Using PBE as implemented in SIESTA, we computed the formation energy and net spin moment per atom of 9 crystals that contain cobalt, and the table shows them side by side.

```
crystal     structure  formation energy (eV/atom)  net moment per atom (μB)
Co2Cu          I4/mcm                        0.41                     1.159
CoNiRu2        P4/mmm                        0.30                     0.536
Co2Pd           P-3m1                        0.08                     1.275
Fe2CoPd          P2/m                        0.06                     1.905
Fe2Co3Ni3        R-3m                        0.05                     1.577
Mn2CoCuSb2        R3m                        0.02                     1.333
Fe2Co2NiPt       P4mm                       -0.08                     1.684
AlCo2Ni          Pmmm                       -0.17                     0.701
CoNi2RuSi4         Pm                       -0.51                     0.035
```

Across the table, net spin moments per atom run from 0.035 μB for CoNi2RuSi4 to 1.905 μB for Fe2CoPd. In this table, formation energy and net spin moment per atom show no clear relation. The 3 crystals that contain iron have a mean net spin moment per atom of 1.722 μB, against 0.840 μB for the rest.